### Computed values: volume per atom and band gap of crystals with the zinc-blende structure

In this example, GPAW and PBEsol+D3 were used to calculate the volume per atom and band gap for 9 crystals with the zinc-blende structure, and the results are collected in the table below.

| crystal | volume per atom (Å³) | band gap (eV) |
|---|---|---|
| HgS | 24.749 | 0.00 |
| GaSb | 28.072 | 0.19 |
| AlSb | 28.701 | 1.12 |
| ZnTe | 27.014 | 1.41 |
| GaN | 11.703 | 1.65 |
| BeTe | 21.706 | 1.79 |
| ZnS | 18.696 | 2.20 |
| AlN | 10.445 | 3.18 |
| BN | 5.819 | 4.30 |

As a general pattern, the volume per atom tends to be smaller where the band gap is larger. Some crystals may not follow it. Not every pair follows it. Compare AlSb and HgS: the band gap of AlSb is 1.12 eV, that of HgS is 0.00 eV, but for the volume per atom we find 28.701 Å³ for AlSb and 24.749 Å³ for HgS, so the volume per atom of AlSb is larger. Here is a series in which only one element moves down its group: BN 5.819 Å³, AlN 10.445 Å³, GaN 11.703 Å³. The volume per atom grows with each step. The 3 crystals that contain nitrogen have a mean volume per atom of 9.322 Å³. For the others, the mean is 24.823 Å³. Looking down the column, AlSb has the largest volume per atom in the table (28.701 Å³), while BN has the smallest (5.819 Å³).